**Table of work function and density of states near the Fermi level for films that contain hafnium**

Here we look at 10 films that contain hafnium. The table shows their work function and density of states near the Fermi level. We calculated these values with r2SCAN+SOC, using the unnamed code. Keep in mind how the structures were prepared. They were relaxed earlier with PBEsol.

| crystal | crystal structure | film | work function (eV) | DOS within 0.2 eV of the Fermi level (states/eV per atom) |
|---|---|---|---|---|
| Zr4HfSe10(0001) | R-3m | 15.0 Å | 4.88 | 0.2 |
| HfTi2N3(10-10) | P-3m1 | 10.6 Å | 4.10 | 0.4 |
| Zr3Hf2N5(100) | C2/m | 9.3 Å | 3.94 | 0.3 |
| ZrHfCu(100) | I4mm | 6.3 Å | 3.82 | 1.1 |
| HfVB2(100) | Pmn2_1 | 9.2 Å | 3.81 | 0.5 |
| Hf2CN(10-10) | P-3m1 | 8.2 Å | 3.49 | 0.5 |
| HfTi2NbN4(010) | C2/m | 4.6 Å | 3.33 | 0.6 |
| HfTiCN(11-20) | R3m | 9.4 Å | 3.23 | 0.4 |
| HfTa2Si3C6(11-20) | – | 10 Å, Hf at the surface | 3.02 | 0.3 |
| HfN(001) | rock salt | 13.5 Å | 2.13 | 0.3 |

- Let us start with the work function. Zr4HfSe10(0001) has the largest work function in the table, at 4.88 eV. HfN(001) has the smallest, at 2.13 eV.
- The work function and the density of states near the Fermi level do not follow each other in any clear way. Knowing one does not tell you the other in this table.
- Let us compare averages. The 3 crystals that contain zirconium have a mean work function of 4.21 eV. The rest have a mean work function of 3.30 eV.